The table below lists the formation energy, elastic constant C11 and Debye temperature of 9 crystals that contain scandium. All values were calculated with SevenNet-0 in SevenNet 0.13.0.

| crystal | structure | formation energy (eV/atom) | C11 (GPa) | elastic Debye temperature (K) |
|---|---|---|---|---|
| Sc3AlO6 | R3 | -3.408 | 316 | 697.92 |
| ScAlO3 | R3m | -3.287 | 290 | 735.13 |
| Sc2AlRuO6 | R3 | -2.678 | 281 | 540.21 |
| Sc3GaInN5 | R3m | -1.115 | 303 | 514.28 |
| ScPt3 | Cu3Au type | -1.038 | 232 | 214.26 |
| ScIn3 | Cu3Au type | -0.327 | 69 | 122.40 |
| ScNbFe4 | F-43m | -0.278 | 218 | 376.98 |
| ScTaMnCo | P4mm | -0.274 | 237 | 238.78 |
| LiSc2Co | Heusler | -0.169 | 112 | 271.44 |

At 735.13 K, ScAlO3 tops the table in Debye temperature, while ScIn3 sits at the bottom with 122.40 K. Looking down the table, you will see that a higher elastic constant C11 mostly comes with a higher Debye temperature, although not in every case. ScNbFe4 runs against this trend. Its Debye temperature is higher than that of ScTaMnCo (376.98 K against 238.78 K), yet its elastic constant C11 is lower (218 GPa against 237 GPa).

These results do not show that every listed crystal can be made. Several may exist only on paper.